### Maximum atomic spin moment and gap between filled and empty levels calculated for point defects in crystals that contain aluminium

Listed below are the maximum atomic spin moment and gap between filled and empty levels of 10 point defects in crystals that contain aluminium. The values were calculated with SIESTA 5.4.2 at the PBEsol+D3 level. The crystal structures had been relaxed beforehand with PBE.

```
crystal     crystal structure                                      defect  max. spin moment of an atom (μB)  gap between filled and empty levels (eV)
Al2GaInO6                  R3                In vacancy, cell of 39 atoms                             0.506                                      0.00
AlGa2InO6                  R3                  Cd-doped, cell of 40 atoms                             0.133                                      0.00
AlGa4InN6                P3m1  Ga vacancy (site 2 of 4), cell of 35 atoms                             0.624                                      0.00
Al3BiO6                    R3                  Sn-doped, cell of 40 atoms                             0.324                                      0.22
Ca4Al6SO12              I-43m                Al vacancy, cell of 45 atoms                             0.560                                      0.05
AlGaIn2O6                  R3                Ga vacancy, cell of 39 atoms                             0.331                                      0.00
Al3GaO6                    Cm  Al vacancy (site 3 of 3), cell of 29 atoms                             0.590                                      0.00
Al2InN3                    Cm  In vacancy (site 1 of 2), cell of 35 atoms                             0.662                                      0.06
CsAlO2                  Fd-3m                  Sn-doped, cell of 32 atoms                             0.330                                      0.31
AlInO3                    R32            F interstitial, cell of 41 atoms                             0.673                                      1.20
```

With 0.673 μB, the maximum atomic spin moment of the F interstitial in AlInO3 is the largest in the set. The smallest maximum atomic spin moment, 0.133 μB, is calculated for Cd-doped AlGa2InO6. A clear connection between gap between filled and empty levels and maximum atomic spin moment cannot be established from these data.